**The effective electron mass and band gap of crystals of space group R3 that contain nitrogen**

This table gives calculated effective electron mass and band gap for 9 crystals of space group R3 that contain nitrogen. The method is PBEsol, and the program is SIESTA 5.4.2. The geometries are those obtained by relaxing each crystal with PBE. The mean atomic mass in the table follows from the formula alone and needs no calculation.

| crystal | electron mass (mₑ) | band gap (eV) | mean atomic mass (u) |
|---|---|---|---|
| Zr3Si3N8 | 0.93 | 2.325 | 33.6 |
| Al5GaN6 | 0.30 | 3.665 | 24.1 |
| Si3C3N8 | 2.10 | 1.797 | 16.6 |
| ScAl5N6 | 0.84 | 3.778 | 22.0 |
| Si3Ge3N8 | 0.35 | 2.721 | 29.6 |
| Hf3Si3N8 | 0.94 | 2.614 | 52.3 |
| Al5BN6 | 0.37 | 4.349 | 19.1 |
| Ga5InN6 | 0.12 | 1.224 | 45.6 |
| Al5InN6 | 0.29 | 2.899 | 27.8 |

For these crystals, the effective electron mass and the mean atomic mass appear unrelated. The 4 crystals that contain silicon have a mean effective electron mass of 1.08 mₑ, the others one of 0.38 mₑ.